On the change in volume per atom and distance to the site's neighbours of boron-doped crystals that contain germanium

We calculated the change in volume per atom and distance to the site's neighbours of 12 boron-doped crystals that contain germanium with r2SCAN, using the unnamed code, and the results are given below.

| crystal | crystal structure | defect | change in volume (%) | mean distance to neighbours (Å) |
|---|---|---|---|---|
| Ge3N4 | P31c | B-doped, cell of 28 atoms | −4.0 | 1.6088 |
| Si10GeC | Cm | B-doped, cell of 36 atoms | −2.6 | 2.0820 |
| Si7Ge3 | Cm | B-doped, cell of 30 atoms | −3.1 | 2.0773 |
| Si3GeC2 | I-4m2 | B-doped, cell of 30 atoms | 1.0 | 1.9858 |
| Si3Ge3Sn2C2 | Cm | B-doped, cell of 30 atoms | 0.6 | 1.9718 |
| ZnAg2GeSe4 | I-4 | B-doped, cell of 40 atoms | −2.8 | 2.0832 |
| HfWGeC | R3m | B-doped, cell of 28 atoms | 0.5 | 2.2335 |
| Si4GeC3 | P-43m | B-doped, cell of 64 atoms | −1.1 | 1.8714 |
| Si4GeSn2C5 | Cm | B-doped, cell of 36 atoms | −2.3 | 1.7521 |
| ZnGeAs2 | I-42d | B-doped, cell of 32 atoms | −3.2 | 2.1395 |
| Ge | P6_3/mmc | B-doped, cell of 48 atoms | −2.1 | 2.1417 |
| GeN2 | Pa-3 | B-doped, cell of 24 atoms | 3.1 | 1.4103 |

The values showed no evident connection between distance to the site's neighbours and change in volume per atom. At the top of the range in change in volume per atom stood B-doped GeN2 with 3.1 %, and at the bottom B-doped Ge3N4 with −4.0 %.